Below are 10 films that contain lithium. For each, the table gives electron affinity, band gap and mean nearest-neighbour distance as calculated with PBE in the unnamed plane-wave code.

\begin{tabular}{lrrrrr}
\hline
crystal & crystal structure & film & electron affinity (eV) & band gap (eV) & mean nearest-neighbour distance (Å) \\
\hline
Li2ClF(11-20) & P3m1 & 7.1 Å & 1.67 & 5.6 & 1.94 \\
LiBr(001) & rock salt & 16.5 Å & 1.77 & 4.9 & 2.68 \\
Li2GeO3(100) & Cmc2\_1 & 14.5 Å & 2.61 & 3.6 & 1.81 \\
Li2S(110) & antifluorite & 6.1 Å & 2.15 & 3.2 & 2.41 \\
Na3LiI4(10-10) & R-3m & 5.2 Å & 2.62 & 3.1 & 2.96 \\
Li3AgBrCl3(100) & I4mm & 12.9 Å & 3.20 & 2.6 & 2.48 \\
LiCuS(11-20) & P6\_3/mmc & 5.8 Å & 3.36 & 1.9 & 2.26 \\
LiZnP(110) & half-Heusler & 6.1 Å & 3.47 & 0.8 & 2.44 \\
Li4CuAgSb2(11-20) & R3m & 4.6 Å & 2.86 & 0.4 & 2.64 \\
Li2CrO3(010) & Cc & 8.4 Å & 4.73 & 0.1 & 1.83 \\
\hline
\end{tabular}

For mean nearest-neighbour distance, the top value is 2.96 Å, for Na3LiI4(10-10). The bottom value is 1.81 Å, for Li2GeO3(100). No clear trend connects electron affinity with mean nearest-neighbour distance for these crystals.